For 18 point defects in crystals that contain niobium, the table gives the distance to the site's neighbours and change in volume per atom as calculated with PBEsol. The calculations were run in GPAW 26.7.0.

```
crystal,crystal structure,defect,mean distance to neighbours (Å),change in volume (%)
Ti3Ta2Nb3C4,P3m1,25% Cl,2.7658,8.94
Ta4Nb2N3,C2/m,25% Sb,2.5697,5.69
NbAl10W,P312,10% Cd,2.8757,3.66
TaNb5N6,Pmm2,"F-doped, cell of 24 atoms",2.2878,1.23
HfNb5N6,P-6m2,16.7% C,2.1881,1.06
Ti2TaNbSi4,Pmmm,"Ge-doped, cell of 32 atoms",2.8251,0.51
Ti7Nb3Si6,P-62m,7.14% Ta,2.6199,0.50
Ta2NbIr,Heusler,25% Pd,2.7933,0.46
TiNbCo4,F-43m,"Ta-doped, cell of 24 atoms",2.7707,0.17
Nb2AlCu,Pmmm,"25% Ga, −0.5% biaxial strain in the (001) plane",2.8041,0.13
TiNb7N8,Pmm2,14.3% Ta,2.1827,0.12
Hf2Nb2Mo2C5,Cm,25% W,2.1623,-0.06
NbAs,I4_1md,"Si-doped, cell of 36 atoms",2.5959,-0.17
NbAl3,I4/mmm,"Ge-doped, cell of 36 atoms",2.8250,-0.19
NbAs2,C2/m,4.17% Si,2.6333,-0.35
TaNbC2,R-3m,"W-doped, cell of 28 atoms",2.2060,-0.54
NbCo2,cubic Laves,"Mo-doped, cell of 24 atoms",2.7623,-0.57
HfTaNbC3,P3m1,"V-doped, cell of 24 atoms",2.1914,-1.31
```

Knowing the change in volume per atom of one of these crystals doesn't tell you much about its distance to the site's neighbours. The smallest distance to the site's neighbours belongs to Hf2Nb2Mo2C5 with 25% W, at 2.1623 Å. The largest belongs to NbAl10W with 10% Cd, at 2.8757 Å. Taking the 3 crystals that contain hafnium on their own, their distance to the site's neighbours averages 2.1806 Å, against 2.6345 Å for the rest.